**The ionisation energy, mean nearest-neighbour distance, surface energy and band gap of films with (010) faces that contain nitrogen**

For 11 films with (010) faces that contain nitrogen we tabulate the ionisation energy, mean nearest-neighbour distance, surface energy and band gap. These are computed results, obtained with PBEsol using Quantum ESPRESSO.

| crystal | crystal structure | film | ionisation energy (eV) | mean nearest-neighbour distance (Å) | surface energy (J/m²) | band gap (eV) |
|---|---|---|---|---|---|---|
| ZnSiN2(010) | Pna2_1 | 9.4 Å | 6.12 | 1.78 | 2.18 | 2.52 |
| GaAlN2(010) | Pmc2_1 | 5.4 Å | 5.86 | 1.83 | 1.70 | 2.33 |
| Zn2NCl(010) | Pna2_1 | 7.3 Å | 6.28 | 1.95 | 0.76 | 2.25 |
| Al2GaN3(010) | Imm2 | 9.4 Å | 5.70 | 1.86 | 2.43 | 2.22 |
| MgGeN2(010) | Pna2_1 | 10.0 Å | 5.52 | 1.88 | 1.81 | 2.17 |
| Al3Ga2InN6(010) | Cm | 9.6 Å | 6.09 | 1.88 | 2.08 | 2.10 |
| AlBN2(010) | Cm | 6.8 Å | 4.65 | 1.56 | 1.56 | 1.91 |
| Al2B2PN3(010) | Cm | 6.7 Å | 4.97 | 1.60 | 1.05 | 1.64 |
| ScAlInN3(010) | Imm2 | 6.7 Å | 4.43 | 2.13 | 1.03 | 1.53 |
| AlGaInN3(010) | Cm | 9.7 Å | 5.51 | 1.91 | 1.82 | 1.19 |
| GaIn3N4(010) | Cm | 8.6 Å | 5.45 | 2.01 | 1.44 | 0.56 |

There is a tendency, rather than a strict rule, for a larger band gap to accompany a higher ionisation energy. Compare AlBN2(010) with AlGaInN3(010). The band gap is 1.91 eV for AlBN2(010) and 1.19 eV for AlGaInN3(010), so AlBN2(010) has the larger band gap, but its ionisation energy is lower: 4.65 eV against 5.51 eV. If we separate out the 7 crystals that contain aluminium, their mean ionisation energy comes to 5.32 eV, compared with 5.84 eV for the rest.